### Values of mean nearest-neighbour distance, density and maximum atomic spin moment for crystals that contain yttrium

Each of the 9 crystals that contain yttrium below is given with its mean nearest-neighbour distance, density and maximum atomic spin moment. These were calculated with PBEsol in the unnamed code.

```
crystal     structure  mean nearest-neighbour distance (Å)  density (g/cm³)  max. spin moment of an atom (μB)
YTa3Mn3Ge6       P6mm                                 2.56              9.8                               2.1
YMn6Sn6        P6/mmm                                 2.73              8.5                               2.2
YScFe4          F-43m                                 2.61              7.0                               1.6
YMn2GeC          Cmcm                                 2.08              6.9                               1.2
CeYAg2Se4        C2/m                                 2.81              6.7                               0.9
Y2Mn2AlSb        Amm2                                 2.74              5.9                               2.8
Y2TiCoO6        Fm-3m                                 2.03              5.9                               0.7
Li2CeYSe4        C2/m                                 2.78              5.0                               0.9
YTi2Si2         P-3m1                                 2.61              4.0                               0.6
```

The density and the mean nearest-neighbour distance show no clear relation here. The mean nearest-neighbour distance is largest for CeYAg2Se4 (2.81 Å) and smallest for Y2TiCoO6 (2.03 Å).